The following table holds the volume per atom, density of states near the Fermi level and maximum atomic spin moment of 6 crystals of two elements. Each value was obtained from a PBE calculation in CP2K.

```json
[
  {"crystal": "Ni2H (R-3m)", "volume per atom (Å³)": 7.94, "DOS within 0.2 eV of the Fermi level (states/eV per atom)": 1.18, "max. spin moment of an atom (μB)": 0.24},
  {"crystal": "Ni3Pd (P6_3/mmc)", "volume per atom (Å³)": 12.27, "DOS within 0.2 eV of the Fermi level (states/eV per atom)": 2.06, "max. spin moment of an atom (μB)": 0.71},
  {"crystal": "AlCo (WC type)", "volume per atom (Å³)": 12.30, "DOS within 0.2 eV of the Fermi level (states/eV per atom)": 0.59, "max. spin moment of an atom (μB)": 0.81},
  {"crystal": "FeCo (WC type)", "volume per atom (Å³)": 11.45, "DOS within 0.2 eV of the Fermi level (states/eV per atom)": 1.39, "max. spin moment of an atom (μB)": 2.55},
  {"crystal": "FePd (NiAs type)", "volume per atom (Å³)": 14.06, "DOS within 0.2 eV of the Fermi level (states/eV per atom)": 0.88, "max. spin moment of an atom (μB)": 3.05},
  {"crystal": "CrTe (NiAs type)", "volume per atom (Å³)": 23.92, "DOS within 0.2 eV of the Fermi level (states/eV per atom)": 0.44, "max. spin moment of an atom (μB)": 4.31}
]
```

Where the volume per atom is larger, the maximum atomic spin moment is usually larger too. One exception is Ni3Pd. Its volume per atom of 12.27 Å³ exceeds the 11.45 Å³ of FeCo, but its maximum atomic spin moment (0.71 μB) is smaller than that of FeCo (2.55 μB). The volume per atom is largest for CrTe (23.92 Å³). It is smallest for Ni2H (7.94 Å³).

With PBE, volumes tend to come out slightly too large. Densities accordingly come out slightly too low.